## Comparison of distance to the site's neighbours and change in volume per atom across point defects in crystals that contain oxygen

All 11 point defects in crystals that contain oxygen in the table were calculated in MACE 0.3.16 with MACE-MPA-0+D3(BJ), and the distance to the site's neighbours and change in volume per atom given are the resulting values.

```
crystal    crystal structure                      defect  mean distance to neighbours (Å)  change in volume (%)
GeO2                  P3_221                     5.56% F                            1.933                  −0.9
AlGaCu2O4              P-3m1  Si-doped, cell of 32 atoms                            1.825                  −1.9
SiGeO4                I4_1md  Sb-doped, cell of 36 atoms                            1.977                   3.4
Ba4Zr3O10             I4/mmm  Cs-doped, cell of 34 atoms                            3.001                   0.9
ZnAl2SiO6              P-3m1  Nb-doped, cell of 40 atoms                            2.099                   3.3
Mg3ZnO4               P4/mmm  Ga-doped, cell of 32 atoms                            2.038                   0.9
ZnO              zinc blende  As-doped, cell of 32 atoms                            2.308                   3.5
Te6Br2O11               Cmcm  Bi-doped, cell of 38 atoms                            2.223                   0.8
SrH4O3                Pmc2_1  Ba-doped, cell of 32 atoms                            3.029                   3.6
SbPO4                 P2_1/m  Si-doped, cell of 24 atoms                            1.644                  −2.0
MgCuO2                P2_1/m                     12.5% N                            2.130                   1.2
```

The distance to the site's neighbours ranges from 1.644 Å for Si-doped SbPO4 up to 3.029 Å for Ba-doped SrH4O3. There is a general tendency here: where the change in volume per atom is larger, the distance to the site's neighbours is usually larger as well. Comparing Sb-doped SiGeO4 and Bi-doped Te6Br2O11 shows an exception. The change in volume per atom is larger for Sb-doped SiGeO4 (3.4 %) than for Bi-doped Te6Br2O11 (0.8 %). The distance to the site's neighbours, however, is smaller for Sb-doped SiGeO4 (1.977 Å) than for Bi-doped Te6Br2O11 (2.223 Å).